This table collects calculated formation energy and volume per atom for 16 crystals of four elements. The calculations used PBE and were carried out in VASP.

```
crystal,structure,formation energy (eV/atom),volume per atom (Å³)
Mg2CrIr5C2,P4/mbm,0.09,13.11
Mn4CoNi2Pt,P4mm,-0.11,12.99
PrCoB3C,Pbam,-0.26,10.19
AlGaAsN,P222_1,-0.33,16.58
Cd4Hg3Te6Se,R3m,-0.34,35.57
NiIrSiGe,Pmn2_1,-0.49,14.27
La4NiCu2Bi8,I-42m,-0.59,28.44
La2Fe9Co3P7,P-6,-0.65,12.50
Zr4Co4BiSb3,P-43m,-0.68,19.18
ZrHfCo4Si4,Cmmm,-0.79,13.44
HfTi2SnS8,C2/m,-1.07,22.09
Zr3Ti3MoN7,Cm,-1.48,10.83
Ba2LaNbSe6,C2/m,-1.50,31.26
Ca2ZnCdO4,Pm,-2.01,16.13
Zr2HfGe2O10,R-3m,-2.40,10.46
Ba2TaFeO6,P4/mmm,-2.55,13.90
```

The formation energy ranges from -2.55 eV/atom for Ba2TaFeO6 to 0.09 eV/atom for Mg2CrIr5C2. Sorting by volume per atom does not produce any recognizable order in the formation energy. The 3 crystals that contain oxygen have a mean formation energy of -2.32 eV/atom, against -0.63 eV/atom for the others. Calculations of this kind do not show whether all of these crystals can be made. Some of them exist only on paper.